For 11 point defects in crystals that contain nitrogen, substitution energy and change in volume per atom were calculated with r2SCAN in the unnamed plane-wave code and are tabulated below.

| crystal | crystal structure | defect | substitution energy (eV) | change in volume (%) |
|---|---|---|---|---|
| AlGaB4N6 | Cm | Pb-doped, cell of 72 atoms | 10.47 | 3.2 |
| Ti2N | I4_1/amd | Se-doped, cell of 30 atoms | 4.94 | 5.1 |
| Al3InN4 | P3m1 | Zn-doped, cell of 32 atoms | 4.46 | 0.9 |
| ScGa2N3 | P6_3mc | Si-doped, cell of 48 atoms | 4.35 | 2.8 |
| YSc3Al2N6 | C2 | Cd-doped, cell of 36 atoms | 4.28 | 1.6 |
| ScAlGa4N6 | Cm | S-doped, cell of 36 atoms | 3.19 | 3.8 |
| PtN2 | Pa-3 | Pb-doped, cell of 48 atoms | 2.94 | 2.1 |
| SrN6 | Fddd | Si-doped, cell of 42 atoms | 2.82 | 2.9 |
| TaNbN2 | Cmc2_1 | Mo-doped, cell of 32 atoms | 1.54 | -0.5 |
| Al2Ga4As5N | Pm | Ge-doped, cell of 24 atoms | 1.17 | 0.5 |
| MoN | P6_3mc | W-doped, cell of 32 atoms | 0.44 | 0.0 |

Crystals whose substitution energy is higher tend to have a larger change in volume per atom as well. One case against the tendency is Zn-doped Al3InN4 versus Si-doped SrN6: substitution energy 4.46 eV against 2.82 eV, but change in volume per atom 0.9 % against 2.9 %, so the change in volume per atom of Zn-doped Al3InN4 is smaller. These defects carry no charge, and their energies assume atoms exchanged with the pure elements.